The table below lists the band gaps of 11 crystals of space group P3m1 that contain selenium, calculated at the revTPSS level with VASP 6.6.1. Prior to these calculations, all structures were relaxed with PBEsol. The column of mean atomic masses is derived from the formulas and is not a result of the calculations.

```
crystal     mean atomic mass (u)  band gap (eV)
Cd2SeS                     83.96            1.0
Zn2SeS                     60.45            1.8
Cd2TeSe                   107.85            0.5
NaPTeSe                    65.13            0.2
Hg2SeS                    128.05            0.0
Cr3PtTe3Se                101.60            0.0
Mg3ZnSe4                   56.77            2.2
GeSn2Te2Se                107.37            0.2
MgZnSe2                    61.91            1.9
ZnHg3Se4                  122.88            0.0
Ni3PtTe3Se                104.12            0.0
```

The series Zn2SeS 1.8 eV, Cd2SeS 1.0 eV, Hg2SeS 0.0 eV shows a band gap that decreases with every step down the group of the changing element. The band gap tends to decrease as the mean atomic mass increases, so that crystals whose mean atomic mass is higher mostly show a smaller band gap. Not all pairs follow the trend. For Cd2TeSe, the mean atomic mass is higher than for Cr3PtTe3Se (107.85 u against 101.60 u), while the band gap of Cd2TeSe (0.5 eV) is larger than that of Cr3PtTe3Se (0.0 eV). A mean band gap of 1.5 eV is found for the 4 crystals that contain zinc, against 0.3 eV for the remaining crystals.